**Crystals of space group P4/nmm that contain oxygen and their minimum direct gap and elastic constant C11**

For this table we took 6 crystals of space group P4/nmm that contain oxygen and ran r2SCAN calculations in the unnamed plane-wave code to get their minimum direct gap and elastic constant C11. The mean atomic mass in the table was not a calculated result. It followed directly from the formula.

| crystal | mean atomic mass (u) | minimum direct gap (eV) | C11 (GPa) |
|---|---|---|---|
| LaClO | 63.5 | 4.57 | 141 |
| LaZnSbO | 85.5 | 0.20 | 149 |
| KLaHfO4 | 60.1 | 3.98 | 184 |
| BaSrHfSnO6 | 61.8 | 3.25 | 301 |
| BaSrHfTiO6 | 54.7 | 2.24 | 323 |
| WO3 | 58.0 | 0.94 | 355 |

As a tendency rather than a strict rule, the crystals with the higher elastic constants C11 had the lower mean atomic masses. One exception was LaZnSbO against LaClO. LaZnSbO had the higher elastic constant C11 (149 GPa against 141 GPa), yet its mean atomic mass was higher, 85.5 u against 63.5 u. For elastic constant C11, the range ran from 141 GPa for LaClO up to 355 GPa for WO3. The 3 crystals that contain lanthanum had a mean elastic constant C11 of 158 GPa, compared with 326 GPa for the others.